For 16 crystals of space group Pm, the density and volume per atom were calculated with PET-MAD-S 1.6 in UPET 0.3.1. The results are listed in the table below. The mean atomic masses are determined by the formulas, not by the calculations.

```
crystal,density (g/cm³),volume per atom (Å³),mean atomic mass (u)
NbSiC2,4.909,12.3,36.3
AlIn2PN4,5.138,13.9,43.0
GaIn2Sb2As,5.572,30.7,103.0
CuSbS2O8,4.038,12.9,31.5
Ta3NbO10,6.817,13.8,56.8
TaVS5,4.455,20.9,56.0
AlAuRu3B7,8.128,10.3,50.2
In4Ag3Bi,8.654,23.8,124.0
Si2Ge,3.508,20.3,42.9
In2BSb2As,5.831,26.5,93.1
Co2Pt2Si3Ge,10.094,13.7,83.1
CdSn2Pb3S6,6.400,25.2,97.0
TiPt3Si3Ge,10.532,15.6,98.7
Al2Ga4SbP5,3.893,21.7,50.8
Al5Ga2InAs6P2,4.084,22.9,56.3
Al4Bi2AsP,4.917,26.7,79.0
```

The density ranges from 3.508 g/cm³ for Si2Ge to 10.532 g/cm³ for TiPt3Si3Ge. In most of the table, where the density is higher, the mean atomic mass is higher as well. Compare AlAuRu3B7 (density 8.128 g/cm³, mean atomic mass 50.2 u) with Al4Bi2AsP (density 4.917 g/cm³, mean atomic mass 79.0 u). The density is higher for AlAuRu3B7, but the mean atomic mass is lower, contrary to the tendency. The lower density of Al4Bi2AsP despite its heavier atoms follows from its volume per atom of 26.7 Å³, against 10.3 Å³ for AlAuRu3B7. Density equals mean atomic mass divided by volume per atom, and here the volume ratio exceeds the mass ratio. Another exception is NbSiC2. Its density of 4.909 g/cm³ is higher than the 3.893 g/cm³ of Al2Ga4SbP5, yet its mean atomic mass, 36.3 u, is lower than that of Al2Ga4SbP5 (50.8 u). Although its atoms are heavier on average, Al2Ga4SbP5 is the less dense of the two. Its atoms take up more room, 21.7 Å³ compared with 12.3 Å³ for NbSiC2. Since density is mean atomic mass over volume per atom, this difference in volume decides the result.